### Crystals of two elements, computed mean nearest-neighbour distance, elastic constant C44, transverse speed of sound and Poisson's ratio

Calculations with PET-OMat-S in UPET were carried out for 12 crystals of two elements. The table gives the resulting mean nearest-neighbour distance, elastic constant C44, transverse speed of sound and Poisson's ratio.

```json
[
  {"crystal": "MnCo3 (P4/mmm)", "mean nearest-neighbour distance (Å)": 2.451, "C44 (GPa)": 129.77, "transverse speed of sound (km/s)": 3.0, "Poisson's ratio": 0.2858},
  {"crystal": "Cr2Te3 (R-3)", "mean nearest-neighbour distance (Å)": 2.729, "C44 (GPa)": 31.74, "transverse speed of sound (km/s)": 2.0, "Poisson's ratio": 0.1879},
  {"crystal": "FeSi2 (P4/mmm)", "mean nearest-neighbour distance (Å)": 2.353, "C44 (GPa)": 93.01, "transverse speed of sound (km/s)": 4.8, "Poisson's ratio": 0.2336},
  {"crystal": "Tl2Pt (I4/mcm)", "mean nearest-neighbour distance (Å)": 2.947, "C44 (GPa)": 9.92, "transverse speed of sound (km/s)": 1.1, "Poisson's ratio": 0.3593},
  {"crystal": "CrC (rock salt)", "mean nearest-neighbour distance (Å)": 2.035, "C44 (GPa)": 151.79, "transverse speed of sound (km/s)": 5.3, "Poisson's ratio": 0.2415},
  {"crystal": "SnC (zinc blende)", "mean nearest-neighbour distance (Å)": 2.201, "C44 (GPa)": 113.17, "transverse speed of sound (km/s)": 3.6, "Poisson's ratio": 0.2039},
  {"crystal": "IrSb3 (Im-3)", "mean nearest-neighbour distance (Å)": 2.655, "C44 (GPa)": 46.41, "transverse speed of sound (km/s)": 2.5, "Poisson's ratio": 0.2661},
  {"crystal": "Al5Mo (R32)", "mean nearest-neighbour distance (Å)": 2.723, "C44 (GPa)": 112.71, "transverse speed of sound (km/s)": 4.8, "Poisson's ratio": 0.2183},
  {"crystal": "AuBi (NiAs type)", "mean nearest-neighbour distance (Å)": 2.933, "C44 (GPa)": 15.04, "transverse speed of sound (km/s)": 0.7, "Poisson's ratio": 0.4607},
  {"crystal": "FePt3 (Cu3Au type)", "mean nearest-neighbour distance (Å)": 2.762, "C44 (GPa)": 106.10, "transverse speed of sound (km/s)": 2.1, "Poisson's ratio": 0.3260},
  {"crystal": "BeTe (zinc blende)", "mean nearest-neighbour distance (Å)": 2.454, "C44 (GPa)": 48.66, "transverse speed of sound (km/s)": 2.8, "Poisson's ratio": 0.2134},
  {"crystal": "Cu4Pd (I4/m)", "mean nearest-neighbour distance (Å)": 2.560, "C44 (GPa)": 71.76, "transverse speed of sound (km/s)": 2.2, "Poisson's ratio": 0.3575}
]
```

CrC shows the highest elastic constant C44, 151.79 GPa, whereas Tl2Pt shows the lowest, 9.92 GPa. A higher elastic constant C44 generally goes together with a higher transverse speed of sound in this table.

Comparing FePt3 with BeTe gives a counterexample. The elastic constant C44 is higher for FePt3 (106.10 GPa against 48.66 GPa), while the transverse speed of sound is lower (2.1 km/s against 2.8 km/s). Likewise, MnCo3 does not follow the tendency when set beside FeSi2. Its elastic constant C44 is higher (129.77 GPa against 93.01 GPa for FeSi2), and yet its transverse speed of sound (3.0 km/s) is lower than that of FeSi2 (4.8 km/s).